Calculations with PBE in VASP provide the refractive index and shear modulus of the 13 crystals of space group P-3m1 gathered in the table below. These results do not establish that each crystal can be made, since calculations of this kind cannot show that. Some of the crystals exist only on paper.

```
crystal     long-wavelength refractive index  shear modulus (GPa)
Li2ZrN2                                  2.8                114.1
Y2InN3                                   3.0                 86.5
BaSr2Ti3O9                               2.5                107.1
Rb2SnF6                                  1.4                  9.6
SrMg2N2                                  2.5                 70.4
YAl2N3                                   2.8                115.4
LaScAl2O6                                2.0                 67.7
LuScAl2O6                                2.0                 95.8
Sc2GaN3                                  3.1                103.6
Li2HfN2                                  2.7                120.4
Mg2GeO4                                  1.8                 59.1
CaMg2N2                                  2.4                 73.1
ScAlAg2O4                                2.4                 44.8
```

A tendency can be seen between the two properties, in that a higher shear modulus usually comes with a higher refractive index. The tendency does not hold everywhere. Compared with Sc2GaN3, Li2HfN2 has the higher shear modulus (120.4 GPa against 103.6 GPa) but a refractive index that is lower, 2.7 against 3.1. Averaged over the 7 crystals that contain nitrogen, the shear modulus comes to 97.6 GPa, compared with 64.0 GPa for the remainder.